# Table of volume per atom, formation energy and density of states near the Fermi level for crystals of three elements

Each of the 17 crystals of three elements in this table comes with its volume per atom, formation energy and density of states near the Fermi level, as calculated with PBE in CP2K.

| crystal | structure | volume per atom (Å³) | formation energy (eV/atom) | DOS within 0.2 eV of the Fermi level (states/eV per atom) |
|---|---|---|---|---|
| AlRuMo2 | Heusler | 15.22 | 0.172 | 1.31 |
| HfNiSi2 | Pmn2_1 | 14.19 | -0.582 | 0.28 |
| Mg2AuGe | F-43m | 19.15 | -0.125 | 0.51 |
| ScNbSi4 | I4/mmm | 17.59 | -0.181 | 0.57 |
| FePtB | Fmmm | 11.18 | -0.054 | 0.52 |
| AlOs2W | Heusler | 14.49 | -0.110 | 0.68 |
| CoPtSi4 | R-3m | 14.51 | -0.415 | 0.20 |
| Hf5CN4 | I4/m | 11.69 | -1.754 | 0.28 |
| SrNi2As2 | P4/nmm | 17.68 | -0.626 | 0.67 |
| MgCuSb | half-Heusler | 21.01 | -0.204 | 0.18 |
| ZrPdSi2 | Pmc2_1 | 16.59 | -0.486 | 0.52 |
| Ti3VSi4 | Pm | 14.50 | -0.676 | 0.55 |
| LaNi2Ge2 | I4/mmm | 17.90 | -0.645 | 0.80 |
| Mg2Ni3P | R-3m | 13.20 | -0.436 | 0.53 |
| CsNaAu2 | P4/mmm | 31.63 | -0.192 | 0.09 |
| TaVH | Cm | 11.41 | -0.120 | 0.64 |
| AuIrGe2 | Pmn2_1 | 17.38 | -0.065 | 0.34 |

No crystal in the table exceeds the volume per atom of CsNaAu2, at 31.63 Å³, and none falls below that of FePtB, at 11.18 Å³. In this table, volume per atom and density of states near the Fermi level show no clear connection. Among the 3 crystals that contain gold, the mean volume per atom is 22.72 Å³. The remaining crystals average 15.08 Å³.